The numbers below are calculated, not measured. They give lattice parameter a and band gap for 11 crystals of space group P3m1 that contain sulfur, from revPBE runs in SIESTA 5.4.2.

```
crystal,a (Å),band gap (eV)
Zn6TeS5,4.000,0.3
Zn2Cd4TeS5,4.192,0.4
ZnPbS2,4.050,1.1
MgZnS2,4.017,2.5
Hg3TeSeS,4.496,0.0
ZnS,3.915,2.2
Mg6TeS5,4.203,1.4
NaLiS2,4.358,1.2
ZnHgS2,4.099,0.6
Hg6TeS5,4.354,0.0
Cu6TeS5,3.713,0.0
```

There is no clear trend between band gap and lattice parameter a in these crystals.